Crystals of three elements and their computed effective hole mass, band gap and volume per atom

For 9 crystals of three elements, we calculated effective hole mass, band gap and volume per atom with PBE+D4 as implemented in VASP, and the results are collected below. Unlike the other columns, the mean atomic mass needs no calculation, since the formula fixes it.

| crystal | structure | hole mass (mₑ) | band gap (eV) | volume per atom (Å³) | mean atomic mass (u) |
|---|---|---|---|---|---|
| AlInAs2 | P-4m2 | 0.12 | 0.70 | 25.417 | 72.91 |
| CsLi2Sb | Heusler | 0.21 | 0.71 | 27.545 | 67.14 |
| Cu6Br3N | Fm-3m | 0.66 | 0.30 | 16.858 | 63.50 |
| KAgI2 | P-3m1 | 0.81 | 2.27 | 34.374 | 100.19 |
| Zn2BrCl3 | P3m1 | 0.82 | 3.21 | 22.358 | 52.84 |
| Mg2BrCl3 | P3m1 | 0.87 | 4.59 | 23.449 | 39.14 |
| KAgCl2 | P-3m1 | 1.53 | 2.64 | 25.501 | 54.47 |
| Ca2BrCl3 | P3m1 | 1.63 | 4.98 | 28.724 | 44.40 |
| Hg3SeS2 | C2 | 1.72 | 0.89 | 24.579 | 124.14 |

The effective hole mass runs from 0.12 mₑ for AlInAs2 up to 1.72 mₑ for Hg3SeS2. The band gap and the effective hole mass tend to go up together: where the band gap is larger, the effective hole mass is mostly larger as well. The tendency does not hold for Zn2BrCl3 compared with Hg3SeS2. Although the band gap of Zn2BrCl3 is larger, at 3.21 eV against 0.89 eV, its effective hole mass of 0.82 mₑ is smaller than the 1.72 mₑ of Hg3SeS2. If we split the table, the 4 crystals that contain chlorine average 1.21 mₑ in effective hole mass, the remaining ones 0.70 mₑ.